We calculated the longitudinal speed of sound, transverse speed of sound, formation energy and Poisson's ratio of 10 crystals that contain germanium with SevenNet-0+D3(BJ). The calculations used SevenNet. The table gives the results.

| crystal | longitudinal speed of sound (km/s) | transverse speed of sound (km/s) | formation energy (eV/atom) | Poisson's ratio |
|---|---|---|---|---|
| Ga4GeSb2Te (Fmm2) | 3.3 | 1.6 | -0.10 | 0.3528 |
| TiPdGe (half-Heusler) | 4.6 | 1.2 | -0.65 | 0.4645 |
| TiNiGe (half-Heusler) | 5.6 | 2.3 | -0.69 | 0.4007 |
| Zn2GeSnO6 (C2/m) | 5.8 | 3.2 | -1.62 | 0.2753 |
| SiGe3N4O2 (P1) | 6.1 | 3.8 | -0.92 | 0.1930 |
| ZrHfGe2O8 (C222) | 6.3 | 2.9 | -2.51 | 0.3671 |
| Cd4Si3GeN8 (P1) | 6.7 | 3.5 | -0.54 | 0.3159 |
| In2SiGeO7 (Imma) | 7.1 | 3.5 | -2.01 | 0.3336 |
| GeSnO4 (Pmmm) | 7.2 | 3.9 | -1.71 | 0.2959 |
| ZrGeO4 (Cmmm) | 7.8 | 4.2 | -2.51 | 0.2936 |

The mean formation energy is -1.88 eV/atom among the 6 crystals that contain oxygen and -0.49 eV/atom among the remaining ones. In most cases, a higher formation energy goes with a lower longitudinal speed of sound. Compare Cd4Si3GeN8 with Zn2GeSnO6. The formation energy of Cd4Si3GeN8 is higher, at -0.54 eV/atom against -1.62 eV/atom. But its longitudinal speed of sound is higher, at 6.7 km/s against 5.8 km/s.